Calculated density and volume per atom for crystals of space group Cm

Below are calculated values of the density and volume per atom for 10 crystals of space group Cm, obtained with PET-OMat-S+D3(BJ) in UPET. The mean atomic mass needs no calculation, as it follows from the formula alone.

```
crystal         density (g/cm³)  volume per atom (Å³)  mean atomic mass (u)
W2MoSe3S3                  7.83                 18.77                  88.5
BiSb5Te6Se3                6.64                 30.34                 121.4
In3Se2S                    5.23                 28.28                  89.1
Hf2TiSnS8                  5.12                 21.10                  65.0
Al2In2BAs5                 4.90                 22.69                  66.9
MgZn3O4                    4.89                 12.07                  35.6
Ga5InSe4S2                 4.80                 24.31                  70.3
YSc2Al3N6                  4.54                 10.48                  28.7
Mg2ZnAl3Sb3Te3             4.32                 30.19                  78.6
Be2Br3Cl                   3.19                 25.40                  48.9
```

- As a rule, though not in every case, the crystals with a larger volume per atom are also those with a higher mean atomic mass.
- Be2Br3Cl and W2MoSe3S3 run against this tendency. Although the volume per atom of Be2Br3Cl is larger, 25.40 Å³ as against 18.77 Å³, its mean atomic mass (48.9 u) is lower than that of W2MoSe3S3 (88.5 u).
- At one end of the range sits BiSb5Te6Se3, whose volume per atom is 30.34 Å³, and at the other end sits YSc2Al3N6, with 10.48 Å³.
- Although the volume per atom is almost identical for BiSb5Te6Se3 (30.34 Å³) and Mg2ZnAl3Sb3Te3 (30.19 Å³), the mean atomic mass is 121.4 u for the former and 78.6 u for the latter.